Films that contain oxygen and their surface energy and ionisation energy

Here you find calculated surface energy and ionisation energy for 8 films that contain oxygen. The method is r2SCAN, and the program is GPAW 26.7.0.

| crystal | crystal structure | film | surface energy (J/m²) | ionisation energy (eV) |
|---|---|---|---|---|
| ZrO2(001) | P2_1/c | 7.8 Å | 1.47 | 7.4 |
| NaIO4(001) | I4_1/a | 14.7 Å | 0.23 | 8.6 |
| ZnO(110) | rock salt | 15.1 Å | 1.76 | 5.3 |
| NaCoO2(11-20) | R-3m | 7.2 Å | 1.94 | 4.6 |
| CuRhO2(11-20) | R-3m | 7.7 Å | 1.51 | 4.7 |
| BaWO4(110) | I4_1/amd | 5.7 Å | 0.44 | 7.3 |
| Sr2MgWO6(100) | I4/m | 5.5 Å | 1.23 | 5.0 |
| ZrHfO4(110) | I4_1/a | 5.4 Å | 1.88 | 5.6 |

Crystals with a higher ionisation energy tend to have a lower surface energy. Compare ZrHfO4(110) (ionisation energy 5.6 eV, surface energy 1.88 J/m²) with CuRhO2(11-20) (ionisation energy 4.7 eV, surface energy 1.51 J/m²). ZrHfO4(110) has the higher ionisation energy, yet the higher surface energy. The ionisation energy is highest for NaIO4(001) (8.6 eV) and lowest for NaCoO2(11-20) (4.6 eV). For ZrO2(001) and BaWO4(110), the ionisation energy is close: 7.4 eV versus 7.3 eV. The surface energy is not close: 1.47 J/m² versus 0.44 J/m².